Calculated data: Young's modulus, Poisson's ratio and Debye temperature of 13 crystals of space group R3. Method: PET-OMat-S. Program: UPET.

```
crystal     Young's modulus (GPa)  Poisson's ratio  elastic Debye temperature (K)
CrAlMo4N6                  416.44           0.2766                         709.64
MnFeCo6Si8                 293.37           0.2702                         627.57
FeCo3Si3Ge                 264.62           0.2717                         562.95
Al9CoNi5                   203.06           0.2451                         569.03
Al4Pt3Ir                   197.66           0.3258                         333.20
LaAlFe2O6                  173.81           0.3137                         516.50
VIn3O6                     157.49           0.3361                         433.20
ScMn2BiO6                  151.31           0.2993                         440.63
Fe2SnPbO6                  137.99           0.3214                         390.29
MgCdWGeO6                  113.46           0.3168                         371.99
Al2GaInS6                   95.59           0.3108                         388.44
Ca3Si5Ge                    89.50           0.2410                         422.58
Ga3InS6                     59.68           0.3690                         278.27
```

There is a tendency here. Crystals with a higher Young's modulus usually have a higher Debye temperature. An example that breaks the trend is Al4Pt3Ir, whose Young's modulus of 197.66 GPa is higher than the 89.50 GPa of Ca3Si5Ge, but whose Debye temperature of 333.20 K is lower than the 422.58 K of Ca3Si5Ge.

Mean Debye temperature: 586.52 K for the 3 crystals that contain cobalt, 428.47 K for the rest. For Debye temperature, the top value is 709.64 K, for CrAlMo4N6. The bottom value is 278.27 K, for Ga3InS6.